## Computed effective electron mass and volume per atom of selected crystals of space group P4/mmm

This table collects calculated effective electron mass and volume per atom for 10 crystals of space group P4/mmm, obtained with PBEsol in VASP. The mean atomic mass is taken from the formula, so it is not an output of the calculations.

| crystal | electron mass (mₑ) | mean atomic mass (u) | volume per atom (Å³) |
|---|---|---|---|
| SrCaHf2O6 | 0.476 | 58 | 13.574 |
| ZrSnPb2O6 | 0.276 | 72 | 13.886 |
| HfSnSO2 | 0.118 | 72 | 16.840 |
| Cs3LiIBrCl2 | 0.497 | 85 | 42.841 |
| KBr2Cl | 0.273 | 59 | 38.214 |
| SrZnF4 | 0.477 | 38 | 13.060 |
| CsAgF2 | 0.416 | 70 | 20.695 |
| BaCaSn4Pb2O12 | 0.232 | 63 | 13.534 |
| YSc2InN4 | 0.091 | 44 | 12.416 |
| BaHfSnPbO6 | 0.423 | 74 | 13.922 |

As a tendency, the mean atomic mass increases with the volume per atom, so crystals with a larger volume per atom mostly show a higher mean atomic mass. KBr2Cl goes against this tendency: its volume per atom is larger than that of ZrSnPb2O6 (38.214 Å³ against 13.886 Å³), yet its mean atomic mass is lower (59 u against 72 u). The tendency also fails for CsAgF2 and BaHfSnPbO6. Although CsAgF2 has the larger volume per atom, 20.695 Å³ against 13.922 Å³ for BaHfSnPbO6, its mean atomic mass of 70 u is lower than that of BaHfSnPbO6, which is 74 u. Cs3LiIBrCl2 has the largest volume per atom in the table, 42.841 Å³, and YSc2InN4 has the smallest, 12.416 Å³. On average, the volume per atom is 14.351 Å³ for the 5 crystals that contain oxygen and 25.445 Å³ for the rest.